## Worked example: band gaps of crystals that contain oxygen

Let us work through a set of 15 crystals that contain oxygen. Their band gaps were calculated with VASP at the revTPSS level and are listed below. The structures used here were relaxed beforehand with r2SCAN. The mean atomic mass needs no calculation of the electronic structure. The formula is enough to give it.

```
crystal    structure  mean atomic mass (u)  band gap (eV)
Sr6SnO8        Fm-3m                    51          2.672
Mg3Zn2O5        Immm                    28          2.686
CaWO4         I4_1/a                    48          4.146
ZrHfPb2O6     P4/mmm                    78          2.401
NaLaZr2O6      Fm-3m                    44          2.876
TaVBi2O8        P2/c                    65          2.689
CdO        rock salt                    64          0.000
MgCuO2           R3m                    30          0.000
ZrHfO4            Pc                    56          4.080
ZnCd3O4         Cmmm                    58          0.000
NaLaTi2O6     P4/mmm                    35          2.082
Sr6ZrO8        Fm-3m                    50          3.956
ScTaPb2O6       Pmm2                    74          2.470
Ga2O3           Ia-3                    37          2.543
LuPb2AsO6     P4/mmm                    76          0.000
```

Sr6SnO8 and Mg3Zn2O5 have almost equal band gap, 2.672 eV and 2.686 eV. Their mean atomic mass, however, is quite different, 51 u for Sr6SnO8 and 28 u for Mg3Zn2O5. Comparing band gap with mean atomic mass, we find no clear relation between the two in this table. The 4 crystals that contain zirconium have a mean band gap of 3.328 eV. For the others, the mean is 1.753 eV.